A table of crystals that contain carbon with their mean nearest-neighbour distance, maximum zone-centre phonon frequency without LO shift and formation energy

The table below lists the mean nearest-neighbour distance, maximum zone-centre phonon frequency without LO shift and formation energy of 14 crystals that contain carbon, as calculated with PET-OMAD-S in UPET. The column of mean atomic masses is derived from the formulas and not from the calculations.

| crystal | structure | mean nearest-neighbour distance (Å) | max. phonon at Γ, no LO shift (cm⁻¹) | mean atomic mass (u) | formation energy (eV/atom) |
|---|---|---|---|---|---|
| Si4SnC5 | I-4m2 | 1.923 | 857 | 29 | 0.00 |
| NbSi7Ge4C4 | P3m1 | 2.067 | 836 | 39 | 0.19 |
| VAlC2 | P3m1 | 1.969 | 729 | 25 | 0.15 |
| V2SiC | R-3m | 2.152 | 720 | 35 | −0.57 |
| Ta2WMo2C5 | P3m1 | 2.191 | 718 | 80 | −0.26 |
| Nb2WCN2 | P3m1 | 2.187 | 709 | 68 | −0.90 |
| ZrSi3Ge3C | P3m1 | 2.229 | 703 | 51 | 0.00 |
| ReC2 | P6_3/mmc | 2.086 | 690 | 70 | 1.26 |
| Hf4C3N | Cmmm | 2.286 | 683 | 96 | −1.31 |
| NbMo2CN2 | P3m1 | 2.164 | 680 | 54 | −0.64 |
| Ge3C | P2_1/m | 2.114 | 674 | 57 | 0.79 |
| Hf3VC2N2 | P3m1 | 2.233 | 659 | 80 | −0.80 |
| ZrHf2C3 | Immm | 2.307 | 614 | 81 | −0.98 |
| ZnGeSeC | R3m | 2.116 | 565 | 57 | 0.19 |

- The mean nearest-neighbour distance and the formation energy tend to move in opposite directions: where the mean nearest-neighbour distance is larger, the formation energy is mostly lower.
- Consider, as a counterexample, Ge3C and Si4SnC5. The mean nearest-neighbour distance is 2.114 Å for Ge3C and 1.923 Å for Si4SnC5, whereas the formation energy is 0.79 eV/atom and 0.00 eV/atom, so the formation energy of Ge3C is higher despite its larger mean nearest-neighbour distance.
- Grouping the table, we obtain a mean formation energy of −1.03 eV/atom for the 3 crystals that contain hafnium and of 0.02 eV/atom for all others.
- Of the crystals in the table, ReC2 has the highest formation energy, at 1.26 eV/atom, and Hf4C3N the lowest, at −1.31 eV/atom.